The 7 films with (0001) faces in the following table are characterised by their mean nearest-neighbour distance and work function, each value being the result of a calculation with PBE in VASP.

| crystal | crystal structure | film | mean nearest-neighbour distance (Å) | work function (eV) |
|---|---|---|---|---|
| Gd(0001) | hcp | 8.7 Å | 3.53 | 3.43 |
| MgCd3(0001) | P6_3/mmc | 10.1 Å | 3.15 | 3.96 |
| Hf3Sb(0001) | P6_3/mmc | 7.7 Å | 3.05 | 4.03 |
| Ag(0001) | hcp | 19.1 Å | 2.92 | 4.37 |
| Ti(0001) | hcp | 11.6 Å | 2.78 | 4.45 |
| Cu3Ag3Au2(0001) | – | 10 Å, Cu at the surface | 2.71 | 4.70 |
| ZnIr2Si2(0001) | P-3m1 | 5.5 Å | 2.43 | 5.05 |

Ranked by mean nearest-neighbour distance or ranked by work function, the crystals come out in reverse order, without exception. The work functions range from 3.43 eV for Gd(0001) up to 5.05 eV for ZnIr2Si2(0001).